For 8 crystals with the fcc structure, the table gives the volume per atom and density. These are calculated values, obtained with HSE06 in the unnamed code.

```json
[
  {"crystal": "Hf", "volume per atom (Å³)": 22.73, "density (g/cm³)": 13.0},
  {"crystal": "Ni", "volume per atom (Å³)": 10.74, "density (g/cm³)": 9.1},
  {"crystal": "Zn", "volume per atom (Å³)": 15.07, "density (g/cm³)": 7.2},
  {"crystal": "In", "volume per atom (Å³)": 26.78, "density (g/cm³)": 7.1},
  {"crystal": "Cs", "volume per atom (Å³)": 123.10, "density (g/cm³)": 1.8},
  {"crystal": "Ca", "volume per atom (Å³)": 43.07, "density (g/cm³)": 1.5},
  {"crystal": "Rb", "volume per atom (Å³)": 92.04, "density (g/cm³)": 1.5},
  {"crystal": "K", "volume per atom (Å³)": 74.25, "density (g/cm³)": 0.9}
]
```

The density is highest for Hf, with 13.0 g/cm³, and lowest for K, with 0.9 g/cm³. Crystals with a larger volume per atom mostly have a lower density, though the trend is not strict.

One exception is Cs, with a volume per atom of 123.10 Å³ and a density of 1.8 g/cm³, compared with K, with a volume per atom of 74.25 Å³ and a density of 0.9 g/cm³. Its volume per atom is larger, but its density is higher. Why is Cs denser than K when its volume per atom is larger? Its atoms are heavier on average, 132.91 u against 39.10 u, and that explains it.